### The densities of states near the Fermi level of crystals of three elements

The table summarizes PBE results from FLEUR for the densities of states near the Fermi level of 11 crystals of three elements. The crystal structures had been relaxed beforehand with rVV10. Note on the columns: the mean atomic mass is derived from the formula, not from the calculations.

```
crystal	DOS within 0.2 eV of the Fermi level (states/eV per atom)	mean atomic mass (u)
NbVS4 (P-6m2)	0.599	45.35
NbFeS4 (P-6m2)	0.683	46.17
CuSnO2 (P4/nmm)	0.380	53.56
NbRuS4 (P-6m2)	0.776	53.70
TaWS4 (P-6m2)	0.402	82.17
CdGeSe3 (R3m)	0.628	84.39
GeSb2Se4 (R-3m)	0.237	90.29
V2Ge2Te5 (P-3m1)	0.826	98.35
CdAgSb3 (I4mm)	0.458	117.11
V2Pb2Te5 (P-3m1)	0.753	128.25
TaWTe4 (P-6m2)	0.524	145.86
```

At one end of the range sits V2Ge2Te5, with a density of states near the Fermi level of 0.826 states/eV per atom. At the other end is GeSb2Se4, with 0.237 states/eV per atom. We find no consistent pattern linking the density of states near the Fermi level to the mean atomic mass in this table. The mean density of states near the Fermi level is 0.726 states/eV per atom among the 3 crystals that contain vanadium and 0.511 states/eV per atom among the rest.